# Results for crystals that contain magnesium: shear modulus, longitudinal speed of sound and transverse speed of sound

The shear modulus, longitudinal speed of sound and transverse speed of sound shown here for 13 crystals that contain magnesium come from MACE-MPA-0 calculations run in MACE.

```
crystal      structure  shear modulus (GPa)  longitudinal speed of sound (km/s)  transverse speed of sound (km/s)
MgNi2Te3        P6_322                20.17                                3.73                             1.718
Mg3Si2GeSb6       P31m                 6.32                                3.35                             1.257
Mg2BiSb3O12       Cmm2                80.47                                6.39                             3.584
MgMn5Ir2          Amm2                52.54                                3.91                             2.236
MgZn5O6             Cm                40.90                                6.06                             2.860
MgZn3CdO5           Cm                36.01                                5.56                             2.611
Mg2Zn3CdO6          C2                36.58                                5.75                             2.752
MgCuO2              Cm                29.00                                6.18                             2.650
MgCo2O4           Pmmn                67.19                                7.08                             3.713
Li4MgPbO4         C2/m                36.98                                5.24                             2.893
MgTi2CdO6           R3                57.13                                6.71                             3.434
Mg2GaCuTe4       I-42m                15.89                                3.70                             1.866
CaMgAl4O8        F-43m                63.24                                8.57                             4.298
```

The highest shear modulus in the table belongs to Mg2BiSb3O12, at 80.47 GPa, and the lowest shear modulus belongs to Mg3Si2GeSb6, at 6.32 GPa. In most cases, the crystals with a higher shear modulus also show a higher transverse speed of sound. MgMn5Ir2 doesn't follow this tendency: its shear modulus is higher than that of Mg2Zn3CdO6 (52.54 GPa against 36.58 GPa), yet its transverse speed of sound is lower (2.236 km/s against 2.752 km/s). The 9 crystals that contain oxygen have a mean shear modulus of 49.72 GPa, the others one of 23.73 GPa.